Computed work function and surface energy of films that contain silver

Below are 10 films that contain silver with their work function and surface energy. All values are calculated: PBEsol, run in GPAW.

\begin{tabular}{lrrrr}
\hline
crystal & crystal structure & film & work function (eV) & surface energy (J/m²) \\
\hline
AgAu6(001) & C2/m & 6.4 Å & 5.085 & 1.216 \\
Cu3AgPt2(010) & Amm2 & 7.4 Å & 4.892 & 1.760 \\
NiAg3(111) & Cu3Au type & 9.0 Å & 4.754 & 1.192 \\
Ni2AgSn(110) & Heusler & 8.6 Å & 4.729 & 1.260 \\
Co2Ag(110) & I4/mmm & 5.7 Å & 4.725 & 1.907 \\
AlCoAgPt(110) & F-43m & 4.3 Å & 4.696 & 1.469 \\
LiAg2(001) & P2/m & 13.8 Å & 4.075 & 0.896 \\
LiCdAg2(110) & Heusler & 9.1 Å & 4.062 & 0.885 \\
Li2AgSn2(001) & I4\_1/amd & 19.8 Å & 3.959 & 1.101 \\
Li3Ag2(110) & P4/mmm & 4.5 Å & 3.297 & 0.659 \\
\hline
\end{tabular}

Crystals with a larger work function mostly have a higher surface energy too. One exception: AgAu6(001) has a larger work function than Co2Ag(110), 5.085 eV against 4.725 eV, but its surface energy is lower, 1.216 J/m² against 1.907 J/m². Ni2AgSn(110) and Co2Ag(110) have nearly the same work function, 4.729 eV and 4.725 eV, but clearly different surface energies: 1.260 J/m² and 1.907 J/m². I split the table: 4 crystals contain lithium, with a mean work function of 3.848 eV. The rest have a mean of 4.813 eV.